Here are the calculated band gap, density and volume per atom for 9 crystals of space group Cmcm that contain iodine, obtained with PBEsol in VASP 6.6.1.

| crystal | band gap (eV) | density (g/cm³) | volume per atom (Å³) |
|---|---|---|---|
| NaH2IO2 | 2.436 | 3.6 | 14.157 |
| LiH2IO | 3.692 | 3.4 | 14.751 |
| NaIO2F2 | 4.167 | 3.9 | 15.550 |
| Sn2IF3 | 2.148 | 5.4 | 21.785 |
| BaBiIO2 | 2.828 | 6.8 | 24.786 |
| Ag2AuI3 | 0.181 | 7.9 | 27.837 |
| LiI | 3.947 | 3.8 | 29.544 |
| TlPbI3 | 1.950 | 6.6 | 39.657 |
| KI | 3.465 | 3.4 | 40.364 |

The density does not follow the volume per atom in any clear way in this set. Density follows from two numbers, the mean atomic mass and the volume per atom. Mass in u divided by volume in Å³, times 1.6605, gives g/cm³. The volume per atom is largest for KI (40.364 Å³) and smallest for NaH2IO2 (14.157 Å³).